For each of 12 point defects in crystals that contain silicon, the workflow calculated the maximum gap near the Fermi level and distance to the site's neighbours with PBEsol, using VASP. The results are collected in the following table.

```
crystal    crystal structure                                             defect  max. gap near the Fermi level (eV)  mean distance to neighbours (Å)
Zr2SiGeO8                I-4                          Y-doped, cell of 24 atoms                               4.123                           2.3007
SiO2                P4_12_12                         Bi-doped, cell of 24 atoms                               4.104                           2.1025
Si5GeN8                   Pm                          B-doped, cell of 28 atoms                               3.959                           1.6056
Si7Ge5N16                 P1                         Al-doped, cell of 28 atoms                               3.622                           1.8592
Mg2SiO4                 Imma                         Ga-doped, cell of 28 atoms                               3.101                           2.1514
Mg2SiGeN4                 Pc                         In-doped, cell of 32 atoms                               2.978                           2.1011
Hg6Si2O7                C2/m                                           16.7% Cd                               1.071                           2.1338
TiSiO4                  Cmmm                         Cl-doped, cell of 24 atoms                               1.060                           2.2284
HfSiSn2O8               Cmmm                          N-doped, cell of 24 atoms                               1.058                           1.8681
Si2SnN4                   Cc                          O-doped, cell of 28 atoms                               1.004                           1.7210
ZnSiN2                  P3m1  25% In, −0.75% biaxial strain in the (0001) plane                               0.948                           2.0939
CdSiP2                 I-42d                         Mo-doped, cell of 40 atoms                               0.533                           2.3362
```

Of the crystals in the table, Mo-doped CdSiP2 has the largest distance to the site's neighbours, at 2.3362 Å, and B-doped Si5GeN8 the smallest distance to the site's neighbours, at 1.6056 Å. The maximum gap near the Fermi level gives little indication of the distance to the site's neighbours here, since the two do not follow each other in any clear way.